### Calculated mean nearest-neighbour distance and formation energy for crystals that contain boron

Below are the calculated mean nearest-neighbour distance and formation energy of 8 crystals that contain boron. The calculations used PET-OMat-S as implemented in UPET.

```
crystal     structure  mean nearest-neighbour distance (Å)  formation energy (eV/atom)
Al3GaB2N6        P3m1                                1.735                      -0.927
In5BN6           P31m                                1.926                      -0.011
CoNi2B3          C2/m                                1.944                      -0.269
TiAlB4           Pmmm                                1.951                      -0.513
ThReB4           Cmmm                                2.033                      -0.545
MnCoB            Pnma                                2.117                      -0.343
In2B2AsP3          Pm                                2.160                       0.215
Hf2Nb4B2C3         C2                                2.213                      -0.675
```

Within this set, there is no evident tendency linking mean nearest-neighbour distance with formation energy. The mean nearest-neighbour distance ranges from 1.735 Å for Al3GaB2N6 to 2.213 Å for Hf2Nb4B2C3. Whether every crystal considered here can be made is not something these calculations can establish, and some exist only on paper.